Calculated here with optB88-vdW in SIESTA: mean nearest-neighbour distance and formation energy of 13 crystals of space group P3m1, one row per crystal.

| crystal | mean nearest-neighbour distance (Å) | formation energy (eV/atom) |
|---|---|---|
| ReWMoO9 | 1.89 | -2.1486 |
| ScAlN2 | 1.97 | -1.9259 |
| HfSiC2 | 1.97 | -0.1779 |
| GaAs3N4 | 2.00 | 0.3283 |
| TiPbCO | 2.07 | -0.6743 |
| Ti2PbCN2 | 2.17 | -0.8460 |
| GeSn4C3 | 2.29 | 0.7817 |
| Mn2CdHgS4 | 2.47 | -0.6231 |
| CoCuAu | 2.59 | 0.2696 |
| Hg3TeS2 | 2.60 | -0.3421 |
| Pt3Te2Se4 | 2.63 | -0.2862 |
| In4SbAs3 | 2.72 | -0.1869 |
| Hf3Te2Se4 | 2.74 | -1.2329 |

Knowing the formation energy of a crystal here says little about its mean nearest-neighbour distance. Range of formation energy: from -2.1486 eV/atom for ReWMoO9 up to 0.7817 eV/atom for GeSn4C3.